### Table of minimum direct gaps for crystals that contain selenium

This table gives the minimum direct gaps of 12 crystals that contain selenium. The values come from r2SCAN calculations run in VASP. The structures used here come from an earlier relaxation with r2SCAN+D3(BJ). The mean atomic mass follows directly from the formula of each crystal.

| crystal | structure | mean atomic mass (u) | minimum direct gap (eV) |
|---|---|---|---|
| P8Se11S | P1 | 57 | 2.125 |
| GeAsSe | Pnna | 76 | 1.948 |
| GaSe | C2/m | 74 | 1.832 |
| Hf3SeS5 | R3 | 86 | 1.788 |
| HfSn2SeS5 | P3m1 | 73 | 1.605 |
| Mo4Se5S3 | Cm | 73 | 1.577 |
| GaInSeS | P6_3mc | 74 | 1.330 |
| Ga4TeSe3 | Cm | 80 | 1.131 |
| SnSe2 | P6_3mc | 92 | 1.028 |
| In4Se3S | C2/m | 91 | 0.975 |
| Mo2TeSe2S | P3m1 | 85 | 0.749 |
| Bi2Sb2Te5Se | R3m | 138 | 0.471 |

P8Se11S has the largest minimum direct gap, with 2.125 eV. Bi2Sb2Te5Se has the smallest, with 0.471 eV. Crystals with a higher mean atomic mass mostly have a smaller minimum direct gap. This is a tendency, and exceptions occur. Against the trend, the minimum direct gap of GeAsSe is larger than that of Mo4Se5S3, at 1.948 eV against 1.577 eV. This holds although the mean atomic mass of GeAsSe is higher, at 76 u against 73 u. The 3 crystals that contain tellurium have a mean minimum direct gap of 0.784 eV. The other crystals have a mean of 1.579 eV. Hf3SeS5 and Mo2TeSe2S agree closely in mean atomic mass, with 86 u and 85 u. They differ clearly in minimum direct gap, with 1.788 eV and 0.749 eV.